# Table of band gap and effective hole mass for crystals that contain oxygen

All values of band gap and effective hole mass in this table come from PBEsol+D3(BJ) calculations performed with GPAW 26.7.0 on 9 crystals that contain oxygen. Prior to computing the properties, each structure was relaxed with PBE.

```
crystal        structure  band gap (eV)  hole mass (mₑ)
SiGeSn2O8             Pm           1.13             1.6
Na2AlGaSi4O12         C2           4.55             5.2
MgZnGa4O8          F-43m           2.58             2.1
Au2BiAsO8             C2           1.13             4.2
BaO2              I4/mmm           2.11             3.1
AlGaIn2O6          P-6m2           1.53             1.8
Mg2PbO4           spinel           0.49             1.6
MgZnCd2O4             Pm           0.42             0.3
KBe2BCl2O3           R32           5.52             2.1
```

Crystals with a larger effective hole mass tend to have a larger band gap as well. An exception is Au2BiAsO8: its effective hole mass (4.2 mₑ) is larger than that of MgZnGa4O8 (2.1 mₑ), yet its band gap, 1.13 eV, is smaller than that of MgZnGa4O8 (2.58 eV). The smallest effective hole mass is found for MgZnCd2O4 (0.3 mₑ), the largest effective hole mass for Na2AlGaSi4O12 (5.2 mₑ). Averaged over the 3 entries that contain magnesium, the effective hole mass is 1.3 mₑ, whereas the remaining crystals average 3.0 mₑ.